Calculated maximum gap near the Fermi level and outward shift of the neighbours of aluminium vacancies

For each of 12 aluminium vacancies, the table gives maximum gap near the Fermi level and outward shift of the neighbours. Values are results of PBE calculations carried out with the unnamed code.

| crystal | crystal structure | defect | max. gap near the Fermi level (eV) | mean outward shift of neighbours (Å) |
|---|---|---|---|---|
| GaAlP2 | R3m | Al vacancy, cell of 27 atoms | 0.534 | 0.02 |
| Al3As2P | Imm2 | Al vacancy (next to 2 As and 2 P), cell of 29 atoms | 1.365 | −0.06 |
| Al5GaAs6 | Pmm2 | Al vacancy (site 2 of 3), cell of 23 atoms | 0.877 | −0.12 |
| LuAl2GaO6 | R3 | Al vacancy (site 2 of 2), cell of 39 atoms | 3.571 | 0.26 |
| AlGaGeO5 | Pc | Al vacancy (5-fold site), cell of 31 atoms | 2.222 | 0.15 |
| AlGa3P4 | P-4m2 | Al vacancy, cell of 31 atoms | 1.275 | 0.01 |
| AlInAsP | P3m1 | Al vacancy, cell of 35 atoms | 0.684 | −0.12 |
| YAlO3 | Pnma | Al vacancy, cell of 39 atoms | 5.595 | 0.15 |
| Al3InO6 | R3 | Al vacancy (site 1 of 3), cell of 39 atoms | 3.140 | 0.22 |
| ZnAl6SiN8 | Pm | Al vacancy (site 1 of 4), cell of 31 atoms | 2.792 | 0.22 |
| AlGa5As6 | R3 | Al vacancy, cell of 47 atoms | 0.283 | −0.24 |
| Al3GaO6 | Cm | Al vacancy (site 1 of 3), cell of 29 atoms | 3.738 | 0.24 |

The outward shift of the neighbours and the maximum gap near the Fermi level broadly rise together: a larger outward shift of the neighbours usually comes with a larger maximum gap near the Fermi level. The Al vacancy in GaAlP2 and the Al vacancy in Al3As2P do not follow this tendency. The Al vacancy in GaAlP2 has the larger outward shift of the neighbours (0.02 Å against −0.06 Å), but its maximum gap near the Fermi level (0.534 eV) is smaller than that of the Al vacancy in Al3As2P (1.365 eV). The mean outward shift of the neighbours is −0.14 Å over the 4 crystals that contain arsenic and 0.16 Å over all other entries. The Al vacancy in LuAl2GaO6 has the largest outward shift of the neighbours in this set (0.26 Å). The smallest value is that of the Al vacancy in AlGa5As6 (−0.24 Å).